The following table collects calculated minimum direct gap and electron affinity for 6 films that contain arsenic. We obtain them with LDA in SIESTA. HSE06 provides the relaxed crystal structures that these calculations start from.

```
crystal          crystal structure    film  minimum direct gap (eV)  electron affinity (eV)
BaMg2As2(11-20)              P-3m1   8.9 Å                     1.30                     2.6
ZnInAsTe(11-20)                R3m   8.6 Å                     1.10                     4.1
ZnInAsSe(11-20)                R3m   4.2 Å                     2.08                     3.5
GaAlAs2(110)                 I-42d   6.0 Å                     0.48                     5.0
SrMg2As2(10-11)              P-3m1  16.9 Å                     1.48                     2.3
Al2BAs3(010)                  Imm2  11.4 Å                     0.91                     4.1
```

The smallest electron affinity belongs to SrMg2As2(10-11) (2.3 eV), the largest electron affinity to GaAlAs2(110) (5.0 eV). Crystals with a larger electron affinity mostly have a smaller minimum direct gap. The tendency does not hold for ZnInAsSe(11-20) and BaMg2As2(11-20). Although ZnInAsSe(11-20) has a larger electron affinity (3.5 eV against 2.6 eV), its minimum direct gap is larger than that of BaMg2As2(11-20) (2.08 eV against 1.30 eV).